**Calculated volume per atom, density and band gap for crystals of space group Pnma**

Calculations with r2SCAN in VASP 6.6.1 gave volume per atom, density and band gap for 12 crystals of space group Pnma, as tabulated below.

| crystal | volume per atom (Å³) | density (g/cm³) | band gap (eV) |
|---|---|---|---|
| Cu2Ge | 13.0 | 8.481 | 0.0 |
| CoP | 11.2 | 6.646 | 0.0 |
| Y2O3 | 12.8 | 5.855 | 3.3 |
| GaCd | 21.1 | 7.181 | 0.0 |
| FeSb2S4 | 20.4 | 4.982 | 0.5 |
| Ni2Ge | 11.6 | 9.092 | 0.0 |
| TaCuS3 | 19.9 | 5.673 | 0.6 |
| GaIr | 14.8 | 14.659 | 0.0 |
| BaZrS3 | 25.1 | 4.289 | 1.4 |
| AlPd | 14.4 | 7.713 | 0.0 |
| BaCeO3 | 17.1 | 6.312 | 2.5 |
| MoGe2 | 15.7 | 8.496 | 0.0 |

Of all entries, GaIr shows the highest density and BaZrS3 the lowest: 14.659 g/cm³ against 4.289 g/cm³. Band gap generally runs against density: crystals whose density is higher mostly have a smaller band gap.

Compare BaCeO3 and FeSb2S4: BaCeO3 has the higher density (6.312 g/cm³, 4.982 g/cm³), yet its band gap of 2.5 eV is larger than that of FeSb2S4, 0.5 eV. Y2O3 and BaZrS3 also break the tendency. Y2O3 has the higher density of the two, 5.855 g/cm³ against 4.289 g/cm³, but its band gap of 3.3 eV is larger than the 1.4 eV of BaZrS3. Mean density is 4.981 g/cm³ for the 3 crystals that contain sulfur and 8.271 g/cm³ for the rest.